Below are 6 crystals of space group I4/mmm that contain tin. For each, the c-axis product of resistivity and mean free path and lattice parameter c are given. The values come from PBE calculations in VASP.

| crystal | c-axis product of resistivity and mean free path (×10⁻¹⁶ Ω m²) | c (Å) |
|---|---|---|
| InSn3 | 7.35 | 8.937 |
| In3Sn | 7.69 | 9.557 |
| LaNi2Sn2 | 10.05 | 10.477 |
| CuAuSn | 14.98 | 12.986 |
| NiCuSn | 16.06 | 13.147 |
| CuPdSn | 16.92 | 13.716 |

The c-axis product of resistivity and mean free path is largest for CuPdSn, 16.92 ×10⁻¹⁶ Ω m², and smallest for InSn3, 7.35 ×10⁻¹⁶ Ω m². Every crystal holds the same place in both orders, by c-axis product of resistivity and mean free path and by lattice parameter c.